# Calculated Fermi velocity and lattice parameter a of crystals of the CsCl type

The table below lists the Fermi velocity and lattice parameter a of 12 crystals of the CsCl type, calculated with LAK in VASP 6.6.1.

```
crystal	mean Fermi velocity (×10⁵ m/s)	a (Å)
SiSn	15.36	3.4857
MgAg	13.21	3.3658
InPd	10.88	3.3474
AlPd	10.84	3.0915
LuAu	7.97	3.5438
NiSn	6.06	3.2192
YHg	5.33	3.7693
AlIr	4.87	3.0020
GaRu	4.78	3.0419
TaCu	3.39	3.1438
CoB	2.81	2.4804
FeNi	2.70	2.8939
```

Crystals with a larger lattice parameter a mostly have a higher Fermi velocity as well. An exception is YHg: its lattice parameter a is larger than that of InPd (3.7693 Å against 3.3474 Å), yet its Fermi velocity is lower (5.33 ×10⁵ m/s against 10.88 ×10⁵ m/s). The lattice parameter a ranges from 2.4804 Å for CoB up to 3.7693 Å for YHg.